All minimum direct gap and mean nearest-neighbour distance values for the 10 crystals of space group I4mm that contain oxygen below were calculated in VASP at the PBE level.

| crystal | minimum direct gap (eV) | mean nearest-neighbour distance (Å) |
|---|---|---|
| CaYGaO4 | 4.2 | 2.0376 |
| SrYGaO4 | 4.1 | 2.0792 |
| Sr2CaHf2O7 | 3.9 | 2.1719 |
| SrLaGaO4 | 3.6 | 2.1287 |
| SrScGaO4 | 3.4 | 1.9630 |
| SrLaScO4 | 3.4 | 2.1619 |
| BaTi2SnO6 | 2.4 | 2.0019 |
| BaTi2PbO6 | 2.1 | 2.0252 |
| Ca4BiAsO | 1.3 | 2.6411 |
| YScPdO4 | 0.9 | 2.0939 |

Among the entries, CaYGaO4 has the largest minimum direct gap at 4.2 eV, while YScPdO4 has the smallest, at 0.9 eV. Across these entries, the minimum direct gap does not follow the mean nearest-neighbour distance in any recognizable way. The minimum direct gap varies without a consistent direction in the series SrScGaO4 3.4 eV, SrYGaO4 4.1 eV, SrLaGaO4 3.6 eV.